This table holds calculated density and volume per atom for 6 crystals of space group Ia-3. The method was PBEsol, and the program was GPAW 26.7.0. The mean atomic mass was not computed in these runs. It is set by the composition.

```
crystal  density (g/cm³)  volume per atom (Å³)  mean atomic mass (u)
In2O3               7.05                  13.1                    56
Sn                  6.33                  31.2                   119
Ge                  5.75                  21.0                    73
C                   3.62                   5.5                    12
Si                  2.58                  18.1                    28
Al                  1.94                  23.1                    27
```

A higher density usually goes with a higher mean atomic mass in this table. Not all pairs follow the trend. In2O3 has a higher density than Sn (7.05 g/cm³ vs. 6.33 g/cm³). Its mean atomic mass is lower, though: 56 u vs. 119 u. Density equals mean atomic mass divided by volume per atom. Sn has heavier atoms than In2O3. But they take more room, 31.2 Å³ per atom against 13.1 Å³. So Sn is less dense. The density is highest for In2O3 and lowest for Al. The two values are 7.05 g/cm³ and 1.94 g/cm³.